Gallium-doped crystals and their maximum gap near the Fermi level and maximum atomic spin moment

The table lists the maximum gap near the Fermi level and maximum atomic spin moment of 9 gallium-doped crystals. All values were calculated with PBEsol in VASP.

| crystal | crystal structure | defect | max. gap near the Fermi level (eV) | max. spin moment of an atom (μB) |
|---|---|---|---|---|
| Ta2NiO6 | P4_2/mnm | Ga-doped, cell of 36 atoms | 0.66 | 1.38 |
| SiO2 | C2/c | Ga-doped, cell of 24 atoms | 5.05 | 0.20 |
| Mg2SiGeN4 | Pc | Ga-doped, cell of 32 atoms | 3.17 | 0.12 |
| TiNi4SiO8 | F-43m | Ga-doped, cell of 28 atoms | 0.77 | 1.47 |
| LiC | Immm | Ga-doped, cell of 32 atoms | 0.96 | 0.26 |
| Si3SnO8 | C2 | Ga-doped, cell of 24 atoms | 3.22 | 0.13 |
| CaMgS2 | R-3m | Ga-doped, cell of 28 atoms | 1.46 | 0.34 |
| TiSiO4 | C2 | Ga-doped, cell of 36 atoms | 3.89 | 0.13 |
| GeNi2O4 | spinel | Ga-doped, cell of 28 atoms | 0.32 | 1.49 |

The largest maximum atomic spin moment belongs to Ga-doped GeNi2O4, at 1.49 μB. The smallest maximum atomic spin moment belongs to Ga-doped Mg2SiGeN4, at 0.12 μB. As a rule, the maximum gap near the Fermi level is smaller where the maximum atomic spin moment is larger. The rule is not strict. An exception: Ga-doped SiO2 has a larger maximum atomic spin moment than Ga-doped Mg2SiGeN4 (0.20 μB against 0.12 μB). Its maximum gap near the Fermi level is larger all the same (5.05 eV against 3.17 eV).